### The Young's modulus, Poisson's ratio and volume per atom of crystals that contain oxygen

The table below lists the Young's modulus, Poisson's ratio and volume per atom of 12 crystals that contain oxygen, which I calculated with PBEsol in VASP. Unlike the other values, the mean atomic mass follows from the chemical formula and not from the calculations.

```json
[
  {"crystal": "ScVO4", "structure": "Cmcm", "mean atomic mass (u)": 27, "Young's modulus (GPa)": 118.1, "Poisson's ratio": 0.272, "volume per atom (Å³)": 13.0},
  {"crystal": "Si3SnO8", "structure": "Immm", "mean atomic mass (u)": 28, "Young's modulus (GPa)": 375.3, "Poisson's ratio": 0.256, "volume per atom (Å³)": 9.0},
  {"crystal": "SnSiO4", "structure": "P2_12_12", "mean atomic mass (u)": 35, "Young's modulus (GPa)": 304.8, "Poisson's ratio": 0.287, "volume per atom (Å³)": 9.7},
  {"crystal": "K3Mo2IO7", "structure": "P6_3/mmc", "mean atomic mass (u)": 42, "Young's modulus (GPa)": 22.7, "Poisson's ratio": 0.351, "volume per atom (Å³)": 19.4},
  {"crystal": "AlInO2", "structure": "I4mm", "mean atomic mass (u)": 43, "Young's modulus (GPa)": 101.3, "Poisson's ratio": 0.347, "volume per atom (Å³)": 15.0},
  {"crystal": "K2AgAuO4", "structure": "P-1", "mean atomic mass (u)": 56, "Young's modulus (GPa)": 66.7, "Poisson's ratio": 0.317, "volume per atom (Å³)": 15.5},
  {"crystal": "MgPbO3", "structure": "R3c", "mean atomic mass (u)": 56, "Young's modulus (GPa)": 173.8, "Poisson's ratio": 0.274, "volume per atom (Å³)": 12.1},
  {"crystal": "YAgO2", "structure": "R-3m", "mean atomic mass (u)": 57, "Young's modulus (GPa)": 85.3, "Poisson's ratio": 0.379, "volume per atom (Å³)": 16.1},
  {"crystal": "Ba2TiPbO6", "structure": "P4mm", "mean atomic mass (u)": 63, "Young's modulus (GPa)": 186.3, "Poisson's ratio": 0.248, "volume per atom (Å³)": 14.4},
  {"crystal": "RbBiO3", "structure": "cubic perovskite", "mean atomic mass (u)": 68, "Young's modulus (GPa)": 172.7, "Poisson's ratio": 0.191, "volume per atom (Å³)": 15.4},
  {"crystal": "SrPbO2", "structure": "P4/mmm", "mean atomic mass (u)": 82, "Young's modulus (GPa)": 126.1, "Poisson's ratio": 0.285, "volume per atom (Å³)": 17.1},
  {"crystal": "EuO", "structure": "rock salt", "mean atomic mass (u)": 84, "Young's modulus (GPa)": 179.3, "Poisson's ratio": 0.239, "volume per atom (Å³)": 15.3}
]
```

If we sort the table by Poisson's ratio, RbBiO3 comes at one end with 0.191 and YAgO2 at the other with 0.379. If I compare two crystals from the table, the one with the higher Young's modulus more often than not has the lower Poisson's ratio. Compare SnSiO4 and RbBiO3. The Young's modulus is 304.8 GPa for SnSiO4 and 172.7 GPa for RbBiO3, the Poisson's ratio 0.287 and 0.191. Here the crystal with the higher Young's modulus has the higher Poisson's ratio, contrary to the trend. I would single out MgPbO3 and RbBiO3: close in Young's modulus (173.8 GPa, 172.7 GPa), clearly apart in Poisson's ratio (0.274, 0.191).